### A table of electron mean free path at 300 K, phonon-limited resistivity at 300 K and mean nearest-neighbour distance for crystals of space group P4/mmm that contain silver

Listed below are 9 crystals of space group P4/mmm that contain silver with their electron mean free path at 300 K, phonon-limited resistivity at 300 K and mean nearest-neighbour distance, each worked out in the unnamed plane-wave code with PBEsol.

```
crystal   electron mean free path at 300 K (nm)  resistivity from phonons at 300 K (μΩ cm)  mean nearest-neighbour distance (Å)
Al3Co2Ag                                   15.8                                       11.3                               2.4999
Al3Ni2Ag                                   16.8                                        7.1                               2.5233
NiAgIr2                                     4.2                                       14.1                               2.6498
In4NiAg                                    15.7                                        7.1                               2.6922
AgIr2W                                      4.8                                       15.3                               2.7050
TiAgIr2                                     4.6                                       27.6                               2.7244
TaNbAg2                                     4.5                                       16.4                               2.7699
AgAu                                       42.1                                        2.3                               2.8541
In2Ag                                      11.7                                       10.0                               2.8784
```

No crystal here goes above the mean nearest-neighbour distance of In2Ag, which is 2.8784 Å, or below that of Al3Co2Ag, which is 2.4999 Å. We looked for a connection between the electron mean free path at 300 K and the mean nearest-neighbour distance in these data, but there is no clear one.